### Crystals that contain fluorine: band gap and effective electron mass

The table lists the band gap and effective electron mass of 12 crystals that contain fluorine, calculated with PBEsol in GPAW 26.7.0. Structures used here come from an earlier relaxation with PBE. Mean atomic masses come from the formulas, not from the calculations.

```
crystal,mean atomic mass (u),band gap (eV),electron mass (mₑ)
RbKZn2F6 (Fm-3m),36.9,3.42,0.419
PbClF (P4/nmm),87.2,3.28,0.445
NaTeH6O6F (R3),18.1,3.55,0.729
CsRbHfF6 (P3m1),56.8,6.99,0.515
NaLiAs2F12 (R-3m),25.5,4.62,1.055
K5LiF6 (P-3m1),26.4,5.81,0.562
Na5LiF6 (P-3m1),19.7,6.07,0.610
Li2BiAsF12 (P-1),32.9,2.58,1.945
CdPbF4 (P4/mmm),65.9,2.77,0.482
PbIF (P4/nmm),117.7,2.23,0.429
HfZnF6 (Fm-3m),44.7,6.10,0.582
PbBrF (P4/nmm),102.0,2.51,0.448
```

Of all entries, Li2BiAsF12 has the largest effective electron mass (1.945 mₑ) and RbKZn2F6 the smallest (0.419 mₑ). Where the mean atomic mass is higher, the effective electron mass is mostly smaller. Li2BiAsF12 departs from this pattern relative to Na5LiF6. Its mean atomic mass is higher, 32.9 u against 19.7 u, while its effective electron mass is larger, 1.945 mₑ against 0.610 mₑ. The series PbClF 0.445 mₑ, PbBrF 0.448 mₑ, PbIF 0.429 mₑ shows no consistent rise or fall in the effective electron mass down the group.